We report the band gaps of 17 crystals of space group P4/mmm that contain oxygen, calculated at the PBEsol level with FLEUR MaX-R8.1. We used structures previously relaxed at the PBE level. We list the mean atomic mass for reference. It follows from the formula.

| crystal | band gap (eV) | mean atomic mass (u) |
|---|---|---|
| Ba2CaPbO | 0.000 | 107.59 |
| HfSnPb2O6 | 2.241 | 80.76 |
| Ba2ZnHgO4 | 0.000 | 75.58 |
| Ti2SnPb3O9 | 1.755 | 65.34 |
| Ba2HfTiO6 | 1.784 | 59.70 |
| CaSn2PbO6 | 1.134 | 58.07 |
| SmY2ClO4 | 0.000 | 53.45 |
| Zr2CO | 0.000 | 52.61 |
| BaCaSn2O6 | 0.759 | 51.08 |
| Ca2TaInO6 | 1.223 | 47.19 |
| TiIn2MoO6 | 0.000 | 46.95 |
| KLaNb2O6 | 0.000 | 45.98 |
| Na2TaNbO6 | 1.621 | 41.58 |
| BaAl2SnO6 | 0.000 | 40.60 |
| Ca2ZrTiO6 | 1.593 | 31.52 |
| MgZnO2 | 1.389 | 30.42 |
| Mg3ZnO4 | 2.409 | 25.29 |

No clear trend links the mean atomic mass to the band gap within this table.